## Mean nearest-neighbour distance and work function of films with (311) faces

Below are the mean nearest-neighbour distance and work function of 10 films with (311) faces. They were calculated with the unnamed code, using PBEsol.

```
crystal          crystal structure                     film  mean nearest-neighbour distance (Å)  work function (eV)
Ag(311)                        fcc                    9.8 Å                                2.803                4.29
Ni9Si16Sn2(311)                  –  15 Å, Sn at the surface                                2.293                4.38
AlAg3(311)                       –  10 Å, Al at the surface                                2.657                4.41
Ni9Si16Ge2(311)                  –  15 Å, Ge at the surface                                2.291                4.72
Al2Ni9Si16(311)                  –  15 Å, Al at the surface                                2.285                4.77
Ag3Pd(311)                       –  10 Å, Pd at the surface                                2.737                4.91
NiSi2(311)                       –  15 Å, Si at the surface                                2.292                4.94
Pd(311)                        fcc                    8.2 Å                                2.673                5.12
Ir(311)                        fcc                    6.9 Å                                2.593                5.34
Ag3Pt(311)                       –  10 Å, Pt at the surface                                2.723                5.51
```

Of all entries, the mean nearest-neighbour distance of Ag(311) was largest (2.803 Å), and that of Al2Ni9Si16(311) was smallest (2.285 Å). In these results, work function and mean nearest-neighbour distance did not appear to be related in any clear way.